### Bismuth-doped crystals and their change in volume per atom and distance to the site's neighbours

Calculations with VASP 6.6.1 at the PBEsol level furnish the change in volume per atom and distance to the site's neighbours of the 15 bismuth-doped crystals collected in the following table.

```
crystal       crystal structure                                                               defect  change in volume (%)  mean distance to neighbours (Å)
HfC                      P6_3mc                                           Bi-doped, cell of 32 atoms                 10.26                            2.539
ZrTi3O8                    Cmmm                                           Bi-doped, cell of 24 atoms                  5.39                            2.192
Ge3N4                    P6_3/m                                           Bi-doped, cell of 28 atoms                  3.72                            2.147
GeSn3O8                    Immm                                           Bi-doped, cell of 24 atoms                  3.28                            2.166
Si3Ge5Sn2                   R3m                                           Bi-doped, cell of 30 atoms                  3.04                            2.759
CoSi                         R3  Bi-doped, +1.6% biaxial strain in the (111) plane, cell of 32 atoms                  2.69                            2.667
Hg5Te2Se2S                   Cm                                           Bi-doped, cell of 30 atoms                  2.16                            2.891
ZnCdCu4Sn2S8              P-42m                                           Bi-doped, cell of 32 atoms                  1.37                            2.622
SiC                         R3m    Bi-doped, +2% biaxial strain in the (111) plane, cell of 32 atoms                  1.27                            2.170
ZnTe                     P6_422                                           Bi-doped, cell of 24 atoms                  0.50                            2.663
Sn2SbCl                    R-3m                                           Bi-doped, cell of 28 atoms                  0.44                            3.096
ZrTiPb2O6                  P4mm                                           Bi-doped, cell of 30 atoms                  0.29                            2.336
Te                       P3_221                                           Bi-doped, cell of 27 atoms                  0.04                            3.016
SnPb4Te5                   R-3m                                           Bi-doped, cell of 30 atoms                 -0.21                            3.169
SnPbTeSe                    R3m                                           Bi-doped, cell of 28 atoms                 -0.67                            3.124
```

The extremes of distance to the site's neighbours are found in Bi-doped SnPb4Te5 (3.169 Å) and Bi-doped Ge3N4 (2.147 Å). On the whole, crystals with a larger change in volume per atom have a smaller distance to the site's neighbours, though the tendency is not without exceptions.

The tendency does not hold for Bi-doped Si3Ge5Sn2 and Bi-doped ZrTiPb2O6. Although the change in volume per atom of Bi-doped Si3Ge5Sn2 is larger (3.04 % as against 0.29 %), its distance to the site's neighbours of 2.759 Å is larger than the 2.336 Å of Bi-doped ZrTiPb2O6. Those crystals that contain oxygen, 3 in number, average 2.231 Å in distance to the site's neighbours, whereas the rest average 2.739 Å.